# Results for crystals that contain phosphorus: densities

For 11 crystals that contain phosphorus, I calculated the densities with PBE, using VASP 6.6.1. The values are collected below. The mean atomic mass is not a result of the calculations. It follows directly from the formula.

```json
[
  {"crystal": "ScAlSbP3", "structure": "P4/mmm", "mean atomic mass (u)": 47.77, "density (g/cm³)": 3.82},
  {"crystal": "AsP2", "structure": "cubic Laves", "mean atomic mass (u)": 45.62, "density (g/cm³)": 4.65},
  {"crystal": "NbCuP2", "structure": "P4/mmm", "mean atomic mass (u)": 54.60, "density (g/cm³)": 5.59},
  {"crystal": "Si5P", "structure": "F-43m", "mean atomic mass (u)": 28.57, "density (g/cm³)": 3.09},
  {"crystal": "AgP", "structure": "WC type", "mean atomic mass (u)": 69.42, "density (g/cm³)": 5.99},
  {"crystal": "LiPS3", "structure": "I4mm", "mean atomic mass (u)": 26.82, "density (g/cm³)": 2.00},
  {"crystal": "GeSnP6", "structure": "P6/mmm", "mean atomic mass (u)": 47.15, "density (g/cm³)": 2.15},
  {"crystal": "Al5P", "structure": "F-43m", "mean atomic mass (u)": 27.65, "density (g/cm³)": 2.67},
  {"crystal": "InP2", "structure": "P-6m2", "mean atomic mass (u)": 58.92, "density (g/cm³)": 4.20},
  {"crystal": "MoB3P4", "structure": "P-43m", "mean atomic mass (u)": 31.53, "density (g/cm³)": 3.72},
  {"crystal": "InP", "structure": "I4/mmm", "mean atomic mass (u)": 72.90, "density (g/cm³)": 5.55}
]
```

LiPS3 shows the lowest density (2.00 g/cm³), and AgP the highest (5.99 g/cm³). There is a general tendency for the mean atomic mass to be higher in crystals whose density is higher, with some departures. This does not hold for AsP2 and ScAlSbP3. Although the density of AsP2 is higher (4.65 g/cm³ compared with 3.82 g/cm³), its mean atomic mass is lower (45.62 u compared with 47.77 u). For ScAlSbP3, the higher mean atomic mass is outweighed by a larger volume per atom, 20.77 Å³ as opposed to 16.29 Å³ for AsP2. As density is mean atomic mass over volume per atom, this accounts for ScAlSbP3 being the less dense crystal. Si5P and GeSnP6 form a further exception: Si5P has the higher density (3.09 g/cm³ against 2.15 g/cm³), yet its mean atomic mass of 28.57 u is lower than the 47.15 u of GeSnP6. The density of GeSnP6 is lower than that of Si5P despite its heavier atoms, because those atoms take up more room: a volume per atom of 36.33 Å³ against 15.36 Å³. Density is the mean atomic mass divided by the volume per atom, and here the difference in volume outweighs the difference in mass.